**Computed band gaps of crystals that contain lanthanum**

For 9 crystals that contain lanthanum, the band gaps given below were calculated with r2SCAN+rVV10 using the unnamed code. Each crystal structure had been relaxed with PBE beforehand. Unlike the other columns, the mean atomic mass comes directly from the formula, not from the calculations.

```
crystal    structure  mean atomic mass (u)  band gap (eV)
LaYTi2O6      P4/mmm                    42           0.00
LaLuAl2O6      I-42m                    46           4.33
LaGd3O6         P3m1                    71           4.04
LaYAl2O6      P4/mmm                    38           3.61
LaYSc2O6      P4/mmm                    41           3.01
La2ScFeO6      P-6m2                    47           0.34
La4NiPdO8       C2/m                    61           0.00
LaGd3S6         P3m1                    80           2.11
LaYFe2O6      P4/mmm                    44           0.00
```

In this table, the band gap and the mean atomic mass show no clear relation.